The values in this table are calculated mean nearest-neighbour distance, density and maximum atomic spin moment for 7 crystals that contain selenium, obtained with PBE+D3(BJ) as implemented in GPAW 26.7.0.

| crystal | mean nearest-neighbour distance (Å) | density (g/cm³) | max. spin moment of an atom (μB) |
|---|---|---|---|
| VGaSe2S2 (P-4m2) | 2.306 | 4.02 | 1.053 |
| NbVSe2S2 (P-6m2) | 2.478 | 5.39 | 0.729 |
| VAsSe4 (P-6m2) | 2.575 | 5.85 | 0.913 |
| VMoSe4 (P2_1/m) | 2.503 | 6.48 | 0.600 |
| VTeSe (P-6m2) | 2.583 | 6.70 | 0.757 |
| Ta2ReMoSe8 (P3m1) | 2.556 | 8.64 | 0.424 |
| ReTeSe (P3m1) | 2.596 | 10.27 | 0.365 |

Of all entries, ReTeSe has the largest mean nearest-neighbour distance (2.596 Å) and VGaSe2S2 the smallest (2.306 Å). A larger mean nearest-neighbour distance is, as a rule, accompanied by a higher density. Compare VAsSe4 and VMoSe4: the mean nearest-neighbour distance is 2.575 Å for VAsSe4 and 2.503 Å for VMoSe4, while the density is 5.85 g/cm³ and 6.48 g/cm³. So the crystal with the larger mean nearest-neighbour distance here has the lower density.